**Crystals with the bcc structure and their density and volume per atom**

This table covers 12 crystals with the bcc structure. For each crystal it gives the density and volume per atom. The values come from calculations with revPBE in the unnamed plane-wave code.

| crystal | density (g/cm³) | volume per atom (Å³) |
|---|---|---|
| Cr | 7.4 | 11.7 |
| Ta | 16.3 | 18.5 |
| Na | 1.0 | 39.3 |
| Zr | 6.5 | 23.4 |
| Ti | 4.5 | 17.7 |
| Mo | 10.0 | 15.9 |
| Fe | 8.0 | 11.6 |
| Tl | 10.3 | 33.1 |
| Ba | 3.4 | 67.1 |
| Be | 1.9 | 8.0 |
| Ni | 8.7 | 11.2 |
| C | 2.9 | 6.8 |

The density does not tell us much about the volume per atom here. Density depends only on the mean atomic mass and the volume per atom. It is their quotient. With u and Å³ as units, multiplying by 1.6605 yields g/cm³. Ta has the highest density, with 16.3 g/cm³. Na has the lowest, with 1.0 g/cm³.